## Work function, net spin moment per atom, density of states near the Fermi level and surface energy of films that contain cobalt

Each row of the table is one of 12 films that contain cobalt. The columns give the work function, net spin moment per atom, density of states near the Fermi level and surface energy. These are results of PBE calculations in VASP 6.6.1.

| crystal | crystal structure | film | work function (eV) | net moment per atom (μB) | DOS within 0.2 eV of the Fermi level (states/eV per atom) | surface energy (J/m²) |
|---|---|---|---|---|---|---|
| Fe2CoPt(010) | Immm | 8.5 Å | 5.03 | 1.99 | 1.030 | 1.901 |
| FeCoPd2(110) | Pmmm | 6.6 Å | 4.84 | 1.44 | 1.014 | 1.563 |
| CoRu(10-10) | P-3m1 | 4.6 Å | 4.83 | 0.87 | 1.418 | 2.410 |
| CoRhAs(010) | Pnma | 7.6 Å | 4.77 | 0.25 | 1.037 | 1.498 |
| Fe2CoNi(110) | P4/mmm | 8.2 Å | 4.71 | 2.00 | 0.801 | 1.886 |
| MnCoPd2(110) | Pmmm | 6.7 Å | 4.65 | 1.65 | 0.992 | 1.450 |
| MnCo2Pd(110) | P4mm | 3.9 Å | 4.53 | 1.99 | 1.169 | 1.861 |
| MnFe2Co(110) | P4mm | 4.0 Å | 4.37 | 2.75 | 1.037 | 2.392 |
| CoNiB(010) | Ima2 | 5.0 Å | 4.27 | 0.27 | 1.073 | 2.682 |
| Al4Co(10-11) | R-3m | 9.8 Å | 4.07 | 0.09 | 0.608 | 1.096 |
| BaMnCoAs2(100) | I-4m2 | 4.0 Å | 3.95 | 0.83 | 0.726 | 0.810 |
| Fe2Co(100) | Fmmm | 4.3 Å | 3.83 | 2.48 | 1.317 | 2.552 |

The surface energy ranges from 0.810 J/m² for BaMnCoAs2(100) to 2.682 J/m² for CoNiB(010). The surface energy and the density of states near the Fermi level tend to rise together. There may be exceptions. Compare Fe2CoNi(110) with CoRhAs(010). Fe2CoNi(110) has a surface energy of 1.886 J/m², CoRhAs(010) one of 1.498 J/m². Still, Fe2CoNi(110) has a lower density of states near the Fermi level, with 0.801 states/eV per atom against 1.037 states/eV per atom.